**Minimum direct gap, mean nearest-neighbour distance and formation energy of crystals that contain tin**

The minimum direct gap, mean nearest-neighbour distance and formation energy in this table come from rev-vdW-DF2 calculations in Quantum ESPRESSO and cover 9 crystals that contain tin. I took the mean atomic mass straight from the formula, not from the calculations.

| crystal | minimum direct gap (eV) | mean nearest-neighbour distance (Å) | mean atomic mass (u) | formation energy (eV/atom) |
|---|---|---|---|---|
| GeSnC2 (P-6m2) | 1.27 | 1.9892 | 53.84 | 1.2000 |
| PtSnSe2S2 (Cm) | 1.00 | 2.4907 | 89.31 | -0.4241 |
| Hf4TiSnS12 (P-1) | 0.32 | 2.5129 | 70.29 | -1.4440 |
| ZrSn2S6 (P-3m1) | 1.42 | 2.5850 | 57.89 | -0.9086 |
| Ge2Sn3Se5S5 (P3m1) | 0.38 | 2.5969 | 70.44 | -0.3091 |
| TiSn3Se5S3 (P3m1) | 0.37 | 2.6301 | 74.59 | -0.5863 |
| GeSn2Se6 (P-31m) | 0.49 | 2.6405 | 87.10 | -0.2504 |
| SnTe (Cmc2_1) | 0.67 | 2.9500 | 123.16 | -0.2805 |
| Sn3Bi6Te11Se (Cm) | 0.38 | 3.0816 | 147.27 | -0.2608 |

Mean nearest-neighbour distance ranges from 1.9892 Å for GeSnC2 up to 3.0816 Å for Sn3Bi6Te11Se. As a rule, the larger the mean nearest-neighbour distance, the higher the mean atomic mass, although the trend is not strict. Ge2Sn3Se5S5 does not fit the trend. Compared with PtSnSe2S2, its mean nearest-neighbour distance is larger (2.5969 Å against 2.4907 Å), while its mean atomic mass is lower (70.44 u against 89.31 u).